In this example we look at 10 crystals that contain oxygen. For each of them the table gives the formation energy and volume per atom, all calculated with SevenNet-l3i5 using SevenNet.

```
crystal	structure	formation energy (eV/atom)	volume per atom (Å³)
CaGe2O5	C2/c	-2.0729	11.9
BaTiO3	P4mm	-3.0906	13.5
ZrTiGe2O8	C222	-2.3044	12.2
NbPb2SbO6	Pmm2	-1.6092	17.1
MgSnO3	R-3	-2.0782	11.7
HfRuPb2O6	P4/mmm	-1.7161	13.5
BaSc2ZrO6	R32	-3.1541	13.6
LiRePb2O6	Fm-3m	-1.4585	12.9
Sc2CO	R-3m	-1.9376	12.1
BaSn2PbO6	Pmm2	-1.7729	14.5
```

Reading down the column, we find that the formation energy is highest for LiRePb2O6, at -1.4585 eV/atom, and lowest for BaSc2ZrO6, at -3.1541 eV/atom. Knowing the volume per atom of a crystal in this table does not tell us much about its formation energy, since the two show no clear relation here. If we separate the crystals that contain lead from the others, we find a mean formation energy of -1.6392 eV/atom for these 4 and -2.4396 eV/atom for the remaining ones. Two crystals can be alike in one property and quite different in another. HfRuPb2O6 and BaSc2ZrO6 have nearly the same volume per atom, 13.5 Å³ and 13.6 Å³, but their formation energy differs clearly, at -1.7161 eV/atom and -3.1541 eV/atom.